In this example, VASP and HSE06 were used to calculate the band gaps for 11 crystals of two elements, and the results are collected in the table below. The structures used here were relaxed beforehand with a different method, PBEsol. Only the mean atomic mass is not calculated here. It is simply derived from the formula of each crystal.

<table>
<tr><th>crystal</th><th>structure</th><th>band gap (eV)</th><th>mean atomic mass (u)</th></tr>
<tr><td>HfSe</td><td>NiAs type</td><td>0.00</td><td>128.7</td></tr>
<tr><td>MnTe</td><td>I-4m2</td><td>2.71</td><td>91.3</td></tr>
<tr><td>CuSe</td><td>wurtzite</td><td>0.00</td><td>71.3</td></tr>
<tr><td>HfO2</td><td>P2_1/c</td><td>5.65</td><td>70.2</td></tr>
<tr><td>Ta2O5</td><td>Cmmm</td><td>3.58</td><td>63.1</td></tr>
<tr><td>SiGe</td><td>Pm</td><td>1.13</td><td>50.4</td></tr>
<tr><td>BeSe</td><td>wurtzite</td><td>4.10</td><td>44.0</td></tr>
<tr><td>CuP2</td><td>P2_1/c</td><td>1.46</td><td>41.8</td></tr>
<tr><td>Na2Se</td><td>antifluorite</td><td>3.02</td><td>41.7</td></tr>
<tr><td>MgCl2</td><td>Pnnm</td><td>6.41</td><td>31.7</td></tr>
<tr><td>CO2</td><td>P4_12_12</td><td>8.90</td><td>14.7</td></tr>
</table>

Even with almost the same mean atomic mass, 71.3 u for CuSe and 70.2 u for HfO2, these two crystals differ clearly in band gap, at 0.00 eV and 5.65 eV. One trend stands out: when the mean atomic mass is higher, the band gap is in most cases smaller.

Looking closely, HfO2 and CuP2 do not fit the pattern. The mean atomic mass is 70.2 u for HfO2 and 41.8 u for CuP2, while the band gap is 5.65 eV for HfO2 and 1.46 eV for CuP2, so the band gap of HfO2 is larger. A second exception appears when we compare MnTe with SiGe. Of the two, MnTe has the higher mean atomic mass (91.3 u against 50.4 u), yet its band gap is larger than that of SiGe (2.71 eV against 1.13 eV). Here is another way to group the data. Taking only the 3 crystals that contain oxygen, the mean band gap is 6.04 eV. All the others give 2.35 eV.